Calculated minimum direct gap, ionisation energy and electron affinity for films that contain niobium

This table holds minimum direct gap, ionisation energy and electron affinity of 11 films that contain niobium. Each value is an HSE06 result from VASP. Structures come from an earlier relaxation with PBEsol.

```
crystal        crystal structure                   film  minimum direct gap (eV)  ionisation energy (eV)  electron affinity (eV)
HfNb2O6(001)            P4_2/mnm                  4.5 Å                    3.123                    5.56                    2.57
Ba2YNbO6(110)                  –  9 Å, O at the surface                    3.553                    6.25                    2.70
ScNbO4(001)                 P2/c                 10.1 Å                    4.600                    7.79                    3.19
YNbO4(010)                  P2/c                 10.8 Å                    4.882                    8.10                    3.36
TaNbO5(010)                   Cm                  9.6 Å                    3.640                    7.21                    3.68
LiNbS2(11-20)           P6_3/mmc                  8.3 Å                    0.681                    4.42                    3.77
NbInO4(001)                 P2/c                  5.1 Å                    4.464                    8.01                    3.78
LiNbO3(11-20)                R3c                  7.7 Å                    4.013                    8.23                    4.21
NbBiTe4(110)                Imma                  5.7 Å                    0.414                    4.87                    4.46
NbAs(100)                 I4_1md                  3.4 Å                    0.169                    4.94                    4.77
TaNbAs2(010)                Imm2                  3.4 Å                    0.310                    5.14                    4.84
```

The ionisation energy ranges from 4.42 eV for LiNbS2(11-20) to 8.23 eV for LiNbO3(11-20). Crystals with a larger minimum direct gap mostly have a higher ionisation energy as well. ScNbO4(001) and LiNbO3(11-20) go against this. ScNbO4(001) has the larger minimum direct gap (4.600 eV against 4.013 eV), yet its ionisation energy is lower: 7.79 eV against 8.23 eV. Mean ionisation energy: 7.31 eV for the 7 crystals that contain oxygen, 4.84 eV for the others.